## Results for crystals that contain sulfur: band gap and density

The table below lists band gap and density for 18 crystals that contain sulfur, all calculated with WC in GPAW.

| crystal | structure | band gap (eV) | density (g/cm³) |
|---|---|---|---|
| Cd2SeS | Pmn2_1 | 0.61 | 5.301 |
| MgZnS2 | P-4m2 | 2.52 | 3.063 |
| SnPb2S3 | Immm | 0.00 | 6.984 |
| ZrSiS | P4/nmm | 0.00 | 5.042 |
| KLuS2 | R-3m | 2.12 | 4.816 |
| CuInS2 | I-42d | 0.00 | 4.828 |
| Ga2TeS | R-3m | 0.00 | 5.934 |
| TaNbS8 | P422 | 0.00 | 4.809 |
| Co3S4 | Fd-3m | 0.00 | 5.226 |
| CdPbS2 | R-3m | 0.70 | 7.081 |
| NaCSN | R3m | 3.73 | 1.704 |
| Mg2SeS | R-3m | 1.97 | 3.516 |
| ZnBeS2 | P3m1 | 2.96 | 3.440 |
| CdZnS2 | P3m1 | 1.29 | 4.602 |
| AlInS3 | R3c | 1.56 | 4.098 |
| AlAgS2 | R3m | 1.63 | 4.569 |
| Mg3ZnS4 | P-43m | 2.83 | 2.549 |
| RbLaS2 | R-3m | 2.51 | 4.027 |

The density hardly differs between KLuS2 (4.816 g/cm³) and TaNbS8 (4.809 g/cm³), while the band gap clearly does (2.12 eV and 0.00 eV). In most cases a higher density goes along with a smaller band gap.

CdPbS2 goes against this: its density is higher than that of ZrSiS (7.081 g/cm³ against 5.042 g/cm³), yet its band gap is larger (0.70 eV against 0.00 eV). Cd2SeS and TaNbS8 do not follow the trend either. The density of Cd2SeS is higher (5.301 g/cm³ versus 4.809 g/cm³), while its band gap is larger (0.61 eV versus 0.00 eV for TaNbS8). If we split the table, the 4 crystals that contain zinc come to 2.40 eV on average for band gap, and the remaining ones to 1.06 eV.